The table lists the ionisation energy, electron affinity and minimum direct gap of 7 films that contain tin, calculated with PW91 in SIESTA 5.4.2. Before the calculations reported here, each structure was relaxed using PBE.

| crystal | crystal structure | film | ionisation energy (eV) | electron affinity (eV) | minimum direct gap (eV) |
|---|---|---|---|---|---|
| GeSnO4(010) | Cmmm | 13.3 Å | 7.39 | 6.66 | 0.73 |
| Si3Ge4Sn2C(010) | Cm | 3.9 Å | 4.85 | 4.17 | 0.81 |
| Ge2SnTe2Se(010) | Cm | 4.2 Å | 4.65 | 3.87 | 0.91 |
| Si4GeSn(010) | Imm2 | 6.1 Å, H-capped | 4.65 | 3.52 | 1.13 |
| CaMg2Sn2S5(100) | I4/mmm | 8.0 Å | 4.55 | 3.11 | 1.48 |
| Sn4PbTe2S3(11-20) | R3m | 6.5 Å | 4.37 | 3.80 | 0.67 |
| Mg2SiSnN4(100) | I-4 | 4.7 Å | 4.28 | 3.55 | 0.87 |

No crystal in the table exceeds CaMg2Sn2S5(100) in minimum direct gap (1.48 eV), and none falls below Sn4PbTe2S3(11-20) (0.67 eV). The table shows a broad inverse relation between minimum direct gap and electron affinity: a larger minimum direct gap usually accompanies a smaller electron affinity. An exception is Si3Ge4Sn2C(010): its minimum direct gap is larger than that of Sn4PbTe2S3(11-20) (0.81 eV against 0.67 eV), yet its electron affinity is larger (4.17 eV against 3.80 eV).